In the table, 19 films with (010) faces appear with their work function and surface energy. Each value was calculated with PBE in GPAW with local orbitals.

| crystal | crystal structure | film | work function (eV) | surface energy (J/m²) |
|---|---|---|---|---|
| CoCuSi2(010) | Pmn2_1 | 10.4 Å | 4.546 | 1.8 |
| TiNbO4(010) | Cmmm | 6.8 Å | 4.373 | 0.6 |
| B2AsN(010) | C2/m | 3.9 Å | 4.706 | 1.3 |
| Nb2Se3(010) | P2_1/m | 6.9 Å | 4.880 | 0.8 |
| CuAuSn8(010) | C222 | 17.7 Å | 3.932 | 0.4 |
| TaNbSe3(010) | P2_1/m | 3.4 Å | 4.544 | 0.6 |
| GaAlSb2(010) | Cm | 11.2 Å | 4.164 | 0.3 |
| GaIn2Sb2As(010) | Imm2 | 13.5 Å | 4.315 | 0.4 |
| GaInSbAs(010) | Pmm2 | 19.8 Å | 4.285 | 0.4 |
| Pt2SiGe(010) | Pmn2_1 | 11.6 Å | 4.771 | 1.2 |
| YTlGe(010) | Cmcm | 5.2 Å | 3.667 | 0.9 |
| CoReP(010) | Pnma | 7.6 Å | 5.048 | 2.4 |
| SiGe2Sn3C6(010) | Cm | 5.1 Å | 4.700 | 1.7 |
| Si6Ge2SnC3(010) | Cm | 5.4 Å | 5.028 | 1.4 |
| TaPO(010) | P2_1/c | 8.5 Å | 4.555 | 1.3 |
| GePbO4(010) | Cmmm | 3.4 Å | 5.682 | 1.2 |
| W2SiGe3(010) | Amm2 | 4.7 Å | 4.765 | 1.6 |
| CoAuSe2C2(010) | Pc | 16.9 Å | 4.523 | 0.2 |
| BiSb(010) | P2_1/m | 9.0 Å | 3.892 | 0.4 |

The largest work function in the table belonged to GePbO4(010), at 5.682 eV, while YTlGe(010) had the smallest work function, at 3.667 eV. As a rule, though not without exceptions, the crystals with the higher surface energy were also those with the larger work function. This did not hold for YTlGe(010) and CoAuSe2C2(010). Although the surface energy was higher for YTlGe(010) (0.9 J/m²) than for CoAuSe2C2(010) (0.2 J/m²), the work function of YTlGe(010) (3.667 eV) was smaller than that of CoAuSe2C2(010) (4.523 eV). Taking only the 4 crystals that contain antimony, we obtained a mean work function of 4.164 eV, compared with 4.648 eV for all others.